Table of band gap and mean nearest-neighbour distance for crystals of space group Imm2

All 15 crystals of space group Imm2 in the table were calculated in CP2K with LDA, and the band gap and mean nearest-neighbour distance given are the resulting values.

```
crystal       band gap (eV)  mean nearest-neighbour distance (Å)
Ti2VMoN2              0.000                                 1.98
Al3SbN2               0.000                                 2.03
CsK3Ag4O4             1.476                                 2.23
AlIn2As2N             0.000                                 2.31
AlGa2P3               1.468                                 2.34
Si7Ge3                0.388                                 2.35
AlGa2As2P             1.132                                 2.40
In4BAsP4              0.000                                 2.41
Ga5SbAs2P2            0.449                                 2.42
Ga2InSb2P             0.216                                 2.47
Ga5Sb3As2             0.000                                 2.50
In3SbAsP              0.000                                 2.62
MgCd2Sn2S5            0.000                                 2.69
Mg5ZnCdSe7            0.184                                 2.69
In2Sb2Te3Se3          0.000                                 2.90
```

We see no consistent pattern between the band gap and the mean nearest-neighbour distance among these entries. Of all the entries, In2Sb2Te3Se3 comes out with the largest mean nearest-neighbour distance (2.90 Å) and Ti2VMoN2 with the smallest mean nearest-neighbour distance (1.98 Å).

LDA tends to give band gaps that are smaller than those measured. These results say nothing about whether every crystal here can actually be made. Some are known only from calculations.